Using VASP at the PBEsol level, we obtain the mean nearest-neighbour distance, elastic constant C11 and elastic constant C12 for 16 elemental crystals. The table below summarizes them.

```
crystal        mean nearest-neighbour distance (Å)  C11 (GPa)  C12 (GPa)
S (P3_221)                                    2.07          7        2.6
Se (P3_221)                                   2.44         37       10.4
Te (P3_121)                                   2.91         54       13.1
Te (P3_221)                                   2.91         54       13.1
Ca (I4/mmm)                                   3.75         16       20.0
Mg (P6_3/mmc)                                 3.16         63       26.0
Pb (diamond)                                  2.99         37       27.6
Mg (R-3m)                                     3.17         67       28.1
Bi (R-3m)                                     3.08         77       30.4
C (R-3)                                       1.50       1122       34.1
In (P6/mmm)                                   3.05         68       47.8
Al (P6_3/mmc)                                 2.82        128       60.0
Nb (P6/mmm)                                   2.65        268      148.4
Au (I4/mmm)                                   2.83        159      164.4
Au (P6_3/mmc)                                 2.88        223      167.3
C (I4/mmm)                                    1.52        954      186.1
```

C (R-3) shows the highest elastic constant C11 in the table (1122 GPa), while S shows the lowest (7 GPa). The elastic constant C12 and the elastic constant C11 largely move together: where the elastic constant C12 is higher, the elastic constant C11 is usually higher too. One exception concerns Au (I4/mmm) and C (R-3): Au (I4/mmm) has the higher elastic constant C12, 164.4 GPa compared with 34.1 GPa, but its elastic constant C11, 159 GPa, is lower than the 1122 GPa of C (R-3).